# Computed minimum direct gap, mean nearest-neighbour distance and density of selected crystals of space group P3m1

I calculated the minimum direct gap, mean nearest-neighbour distance and density for 11 crystals of space group P3m1 with PBEsol, using Quantum ESPRESSO, and list the results below. The mean atomic mass is not a calculated result but follows directly from the formula.

\begin{tabular}{lrrrr}
\hline
crystal & minimum direct gap (eV) & mean nearest-neighbour distance (Å) & mean atomic mass (u) & density (g/cm³) \\
\hline
MgCdHgTe3 & 0.3 & 2.803 & 120.0 & 5.84 \\
Zn2HgTe3 & 0.2 & 2.659 & 119.0 & 6.57 \\
ZnPbSe2 & 1.3 & 2.557 & 107.6 & 6.19 \\
MgCd7Se8 & 0.6 & 2.624 & 90.2 & 5.35 \\
HfZnN2 & 2.5 & 2.020 & 68.0 & 9.47 \\
Ga7InP8 & 0.8 & 2.367 & 53.2 & 4.27 \\
BaBeS2 & 2.0 & 2.322 & 52.6 & 3.51 \\
YGa4InN6 & 0.8 & 1.982 & 47.2 & 6.01 \\
Zn2BeSeS2 & 1.9 & 2.228 & 47.1 & 4.23 \\
ScAlP2 & 1.7 & 2.410 & 33.5 & 2.43 \\
Si5GeC6 & 3.0 & 1.892 & 23.8 & 3.73 \\
\hline
\end{tabular}

The density is highest for HfZnN2 and lowest for ScAlP2. Where the density is higher, the mean atomic mass tends to be higher too.

The tendency does not hold for HfZnN2 and MgCdHgTe3. Although HfZnN2 has the higher density, 9.47 g/cm³ compared with 5.84 g/cm³, its mean atomic mass of 68.0 u is lower than the 120.0 u of MgCdHgTe3. Although MgCdHgTe3 has heavier atoms than HfZnN2, its density is lower. This follows from the volume per atom, which is 34.1 Å³ for MgCdHgTe3 and 11.9 Å³ for HfZnN2. The larger volume outweighs the larger mass. Mean density: 6.62 g/cm³ for the 4 crystals that contain zinc, 4.45 g/cm³ for the rest.